# Summary of minimum optical phonon frequency and shear modulus in crystals that contain cadmium

MACE-MPA-0 calculations in MACE 0.3.16 give the minimum optical phonon frequency and shear modulus shown below for 8 crystals that contain cadmium.

| crystal | structure | min. optical phonon at Γ (cm⁻¹) | shear modulus (GPa) |
|---|---|---|---|
| MgAl3GaCdO8 | R3m | 147.2 | 71.5 |
| CdNi3C | Pm-3m | 113.9 | 64.1 |
| ScIn3Cd2O8 | R-3m | 84.5 | 45.1 |
| Be4CdAu3 | R3 | 67.8 | 42.0 |
| BeCd2O3 | Imm2 | 69.4 | 39.5 |
| CdSn2O5 | Cmcm | 55.9 | 35.1 |
| Mg2CdSnS4 | P4/mmm | -36.1 | 28.0 |
| MgZnCd2Se4 | P222_1 | 39.9 | 16.6 |

Broadly, a crystal with a higher minimum optical phonon frequency also has a higher shear modulus. Compared with Be4CdAu3, BeCd2O3 has a higher minimum optical phonon frequency (69.4 cm⁻¹, 67.8 cm⁻¹) and still a lower shear modulus (39.5 GPa, 42.0 GPa). The table reports imaginary frequencies as negative numbers. Where they occur, the structure is not stable in this form. Some of these crystals exist only on paper, and calculations of this kind do not show which can be made.